We ran r2SCAN+rVV10 in VASP on 13 sheets that contain tellurium. What came out is the electron affinity, band gap and ionisation energy you see in the table. Structures first, then these numbers. The structures were relaxed with r2SCAN+D3(BJ).

| crystal | form | electron affinity (eV) | band gap (eV) | ionisation energy (eV) |
|---|---|---|---|---|
| Al2GaTe3 | 2 layers | 3.32 | 1.9 | 5.2 |
| CrSiTe3 | 2 layers | 4.57 | 0.7 | 5.2 |
| Bi2Te3 | single layer | 4.34 | 1.3 | 5.6 |
| HgPbTe2 | single layer | 4.71 | 0.7 | 5.4 |
| Hf2TeSe2S | 2 layers | 4.90 | 0.3 | 5.2 |
| ThTe3 | 2 layers | 4.95 | 0.8 | 5.8 |
| Ga5InTe6 | 2 layers | 3.92 | 1.2 | 5.1 |
| Bi2Sb2Te5Se | single layer | 4.44 | 0.9 | 5.4 |
| BiSbTeSe2 | parallel, Se over Bi | 4.70 | 1.0 | 5.7 |
| In2TeSe | single layer | 4.11 | 1.8 | 5.9 |
| CrGeTe3 | 2 layers | 4.58 | 0.6 | 5.2 |
| Sb4Te5Se | 2 layers | 4.36 | 0.6 | 4.9 |
| Bi2Te2S | parallel, Te over S | 4.56 | 0.9 | 5.4 |

Which crystal has the largest electron affinity? That's ThTe3, at 4.95 eV. The smallest belongs to Al2GaTe3, at 3.32 eV. Put the band gap next to the electron affinity. Mostly, when one goes up, the other goes down. Here's an exception. The band gap of BiSbTeSe2, 1.0 eV, is larger than the 0.6 eV of Sb4Te5Se. Even so, the electron affinity of BiSbTeSe2 is larger: 4.70 eV, where Sb4Te5Se has 4.36 eV.